Each of the 9 films with (110) faces in the table has its work function and density of states near the Fermi level listed, as calculated with optB86b-vdW in VASP. Structural relaxation was done beforehand, with PBE.

\begin{tabular}{lrrrr}
\hline
crystal & crystal structure & film & work function (eV) & DOS within 0.2 eV of the Fermi level (states/eV per atom) \\
\hline
Fe3Ni5Ru2(110) & – & 9 Å, Ru at the surface & 5.05 & 1.170 \\
ScCu(110) & CsCl type & 9.2 Å & 3.72 & 0.995 \\
FeNi(110) & – & 9 Å, Fe at the surface & 4.78 & 0.969 \\
Fe3Ni5Cu2(110) & – & 9 Å, Cu at the surface & 4.90 & 0.888 \\
TiVSi4(110) & F222 & 8.1 Å & 4.32 & 0.672 \\
Ag2W3(110) & – & 11 Å, Ag at the surface & 4.80 & 0.667 \\
WSiGe(110) & I4mm & 13.9 Å & 4.54 & 0.579 \\
AlNi(110) & CsCl type & 8.2 Å & 4.91 & 0.506 \\
ZnRuB4(110) & Pmm2 & 9.8 Å & 4.47 & 0.253 \\
\hline
\end{tabular}

In this table, the work function and the density of states near the Fermi level are not related in any clear way. For the 3 crystals that contain iron, the mean density of states near the Fermi level is 1.009 states/eV per atom. For all other crystals it is 0.612 states/eV per atom.